Screening crystals of space group Imm2 by volume per atom, shear modulus and density

The table below lists the volume per atom, shear modulus and density of 16 crystals of space group Imm2, calculated with PET-OMAD-S in UPET. The mean atomic mass is not a calculated result. It follows directly from the chemical formula.

| crystal | mean atomic mass (u) | volume per atom (Å³) | shear modulus (GPa) | density (g/cm³) |
|---|---|---|---|---|
| Al3PN2 | 23.3 | 13.08 | 83.24 | 2.961 |
| Al3As2P | 43.6 | 22.03 | 37.46 | 3.288 |
| In2B3P5 | 41.7 | 15.99 | 63.92 | 4.329 |
| Si4Ge3SnC2 | 47.3 | 17.20 | 53.02 | 4.566 |
| Ga3As2P | 65.0 | 21.79 | 39.18 | 4.954 |
| Ga2In3As2P3 | 72.7 | 24.25 | 31.53 | 4.975 |
| In3As2P | 87.5 | 27.26 | 27.09 | 5.333 |
| In7Sb3As3P | 101.8 | 30.41 | 21.70 | 5.556 |
| NbSbAs2I2 | 103.1 | 30.01 | 11.83 | 5.702 |
| Sn2Pb6Se7S | 129.1 | 27.67 | 21.25 | 7.748 |
| Hg3SeS2 | 124.1 | 26.44 | 14.28 | 7.796 |
| TaNbAsP | 94.9 | 16.35 | 92.35 | 9.643 |
| HfMoAs2 | 106.1 | 17.37 | 85.66 | 10.143 |
| Pd3PtSiGe3 | 95.0 | 15.13 | 37.52 | 10.433 |
| ScNb3Re2 | 116.0 | 17.66 | 59.56 | 10.908 |
| ZrHfV2Re2 | 124.0 | 16.43 | 45.03 | 12.531 |

Crystals with a higher shear modulus tend to have a smaller volume per atom, though not without exceptions. Compare HfMoAs2 and Pd3PtSiGe3. The shear modulus of HfMoAs2 (85.66 GPa) is higher than that of Pd3PtSiGe3 (37.52 GPa), but the volume per atom of HfMoAs2 (17.37 Å³) is larger than that of Pd3PtSiGe3 (15.13 Å³). The highest shear modulus in the table, 92.35 GPa, is found for TaNbAsP. At the other end, NbSbAs2I2 has the lowest shear modulus, 11.83 GPa.